### Crystals that contain lanthanum: volume per atom and density

We consider here 11 crystals that contain lanthanum, whose volume per atom and density were computed with PET-OMAD-S in UPET and are listed in the table that follows. Unlike the other columns, the mean atomic mass is fixed by the formula alone and was not calculated.

```
crystal	structure	mean atomic mass (u)	volume per atom (Å³)	density (g/cm³)
LaAl2BO6	R32	30.0	10.187	4.88
LaLuB12	Fm-3m	31.7	9.864	5.33
Li2La2Ti3O10	I4/mmm	35.0	11.443	5.08
LaAl2N3	P-3m1	39.1	11.009	5.91
SrCa4La3	Im-3m	83.1	39.030	3.53
La2ZnGaAg4	R-3m	105.6	21.716	8.07
La2BeSb2Te	P-6m2	109.7	37.373	4.87
La7Ni3	P6_3mc	114.8	26.373	7.23
La2AuIrSi2	Imm2	120.5	22.018	9.09
LaSbTe	P4/nmm	129.4	30.996	6.93
LaAuGe	P6_3mc	136.2	23.052	9.81
```

- On the whole, crystals with a larger volume per atom also have a higher mean atomic mass, though the tendency is not without exceptions.
- Compare SrCa4La3 with La2AuIrSi2: the volume per atom is larger for SrCa4La3 (39.030 Å³, against 22.018 Å³), whereas the mean atomic mass is lower (83.1 u, against 120.5 u).
- The tendency is also broken by La2BeSb2Te and LaAuGe. Of the two, La2BeSb2Te has the larger volume per atom, 37.373 Å³ as against 23.052 Å³, while its mean atomic mass (109.7 u) is nonetheless lower than that of LaAuGe (136.2 u).
- No crystal in the table exceeds SrCa4La3 in volume per atom (39.030 Å³), and none falls below LaLuB12 (9.864 Å³).

Calculations of this kind do not reveal whether all of these crystals can actually be made, and some of them exist only on paper.